The following values of work function and mean nearest-neighbour distance were calculated for 6 films with (010) faces with PBE, using GPAW.

| crystal | crystal structure | film | work function (eV) | mean nearest-neighbour distance (Å) |
|---|---|---|---|---|
| Ba2AlAs(010) | Amm2 | 7.6 Å | 2.904 | 3.024 |
| In8CuAu(010) | C222 | 17.9 Å | 3.901 | 2.800 |
| Ga3Sn(010) | – | 8 Å, Sn at the surface | 4.247 | 2.607 |
| Pd2SiGe(010) | Pmc2_1 | 6.3 Å | 4.288 | 2.441 |
| ZrPtSi(010) | Pnma | 7.8 Å | 4.394 | 2.540 |
| NiCu4Ag(010) | Cm | 5.5 Å | 4.613 | 2.537 |

The largest mean nearest-neighbour distance in the table belongs to Ba2AlAs(010), at 3.024 Å. The smallest mean nearest-neighbour distance belongs to Pd2SiGe(010), at 2.441 Å. Across the table, the mean nearest-neighbour distance generally falls as the work function rises. ZrPtSi(010) and Pd2SiGe(010) run against this tendency: ZrPtSi(010) has the larger work function (4.394 eV against 4.288 eV), yet its mean nearest-neighbour distance is larger (2.540 Å against 2.441 Å).